### Crystals of space group P4/mmm and their minimum direct gaps

The following table gives the minimum direct gaps of 12 crystals of space group P4/mmm, as calculated with LAK in VASP. These calculations were performed on structures relaxed in advance with PBEsol. The column for the mean atomic mass was determined by the formula of each compound, not by the calculations.

```
crystal    mean atomic mass (u)  minimum direct gap (eV)
CsRbPb2I6                139.42                      1.8
Pb2SeS                   131.36                      0.8
ScTaPb2O6                 73.63                      2.7
LuTaGe2O6                 59.72                      0.5
CaZr2PbO6                 52.57                      3.5
ZnCdO2                    52.45                      2.0
ZrHfGe2O6                 51.10                      1.9
SrZr2SnO6                 48.48                      3.5
BaCaZr2O6                 45.59                      4.3
Na2TaNbO6                 41.58                      2.7
LuYAl2O6                  41.38                      4.3
Mg3ZnO4                   25.29                      4.6
```

The minimum direct gap and the mean atomic mass tended to move in opposite directions: where the minimum direct gap was larger, the mean atomic mass was usually lower. An exception to this tendency was ScTaPb2O6: its minimum direct gap was larger than that of ZrHfGe2O6 (2.7 eV against 1.9 eV), yet its mean atomic mass was higher (73.63 u against 51.10 u). Of the crystals in the table, Mg3ZnO4 had the largest minimum direct gap, at 4.6 eV, and LuTaGe2O6 the smallest, at 0.5 eV.